This table collects r2SCAN results for the outward shift of the neighbours, maximum shift of a host atom and density of states near the Fermi level of 6 silver vacancies. I performed the calculations with VASP.

| crystal | crystal structure | defect | mean outward shift of neighbours (Å) | max. shift of a host atom (Å) | DOS within 0.4 eV of the Fermi level (states/eV per atom) |
|---|---|---|---|---|---|
| NaAg2 | cubic Laves | Ag vacancy, cell of 23 atoms | -0.009 | 0.022 | 0.27 |
| CdAg | CsCl type | Ag vacancy, cell of 31 atoms | -0.112 | 0.112 | 0.28 |
| Li2InAg | F-43m | Ag vacancy, cell of 31 atoms | -0.058 | 0.092 | 0.32 |
| AlAg | Pm | Ag vacancy (site 4 of 4), cell of 31 atoms | -0.049 | 0.116 | 0.30 |
| Ag | R-3m | Ag vacancy (site 2 of 2), cell of 26 atoms | -0.032 | 0.039 | 0.25 |
| Ag5Pb2O6 | P-31m | Ag vacancy (6-fold site), cell of 25 atoms | 0.089 | 0.089 | 0.07 |

The Ag vacancy in Ag5Pb2O6 shows the largest outward shift of the neighbours in the table, 0.089 Å, while the Ag vacancy in CdAg shows the smallest, -0.112 Å. A larger outward shift of the neighbours mostly goes along with a lower density of states near the Fermi level in this set. An exception is found for the Ag vacancy in NaAg2 and the Ag vacancy in Ag: the outward shift of the neighbours of the Ag vacancy in NaAg2 is larger (-0.009 Å against -0.032 Å), yet its density of states near the Fermi level is higher (0.27 states/eV per atom against 0.25 states/eV per atom).